## Maximum atomic spin moment, work function and density of states near the Fermi level across films with (100) faces

Here are maximum atomic spin moment, work function and density of states near the Fermi level for 7 films with (100) faces. None of these are measured. They were calculated with WC in SIESTA. The crystal structures were relaxed beforehand with PBE.

```json
[
  {"crystal": "VMnO4(100)", "crystal structure": "Pmn2_1", "film": "7.2 Å", "max. spin moment of an atom (μB)": 3.7, "work function (eV)": 5.52, "DOS within 0.2 eV of the Fermi level (states/eV per atom)": 0.194},
  {"crystal": "TiNbO4(100)", "crystal structure": "I-4m2", "film": "7.8 Å", "max. spin moment of an atom (μB)": 0.0, "work function (eV)": 3.88, "DOS within 0.2 eV of the Fermi level (states/eV per atom)": 0.227},
  {"crystal": "MnGeSn(100)", "crystal structure": "P4/nmm", "film": "10.8 Å", "max. spin moment of an atom (μB)": 3.1, "work function (eV)": 4.31, "DOS within 0.2 eV of the Fermi level (states/eV per atom)": 0.642},
  {"crystal": "FeCoB2(100)", "crystal structure": "Pmn2_1", "film": "4.5 Å", "max. spin moment of an atom (μB)": 2.1, "work function (eV)": 5.01, "DOS within 0.2 eV of the Fermi level (states/eV per atom)": 0.652},
  {"crystal": "Ti3CuSi2(100)", "crystal structure": "–", "film": "10 Å, Cu at the surface", "max. spin moment of an atom (μB)": 0.7, "work function (eV)": 2.50, "DOS within 0.2 eV of the Fermi level (states/eV per atom)": 0.787},
  {"crystal": "TiFeSb4(100)", "crystal structure": "I422", "film": "6.6 Å", "max. spin moment of an atom (μB)": 2.0, "work function (eV)": 4.83, "DOS within 0.2 eV of the Fermi level (states/eV per atom)": 0.864},
  {"crystal": "Al2CoCuRu2(100)", "crystal structure": "Cmmm", "film": "8.2 Å", "max. spin moment of an atom (μB)": 1.4, "work function (eV)": 4.57, "DOS within 0.2 eV of the Fermi level (states/eV per atom)": 1.108}
]
```

- The maximum atomic spin moment ranges from 0.0 μB for TiNbO4(100) to 3.7 μB for VMnO4(100).
- Sort the crystals by work function. The maximum atomic spin moment then mostly rises along the list. So a larger work function tends to go with a larger maximum atomic spin moment.
- The tendency does not hold for TiFeSb4(100) and MnGeSn(100). The work function is 4.83 eV for TiFeSb4(100) and 4.31 eV for MnGeSn(100). The maximum atomic spin moment is 2.0 μB for TiFeSb4(100) and 3.1 μB for MnGeSn(100), so smaller for TiFeSb4(100).
- Group the crystals. 3 of them contain titanium, with a mean maximum atomic spin moment of 0.9 μB. The others give a mean of 2.6 μB.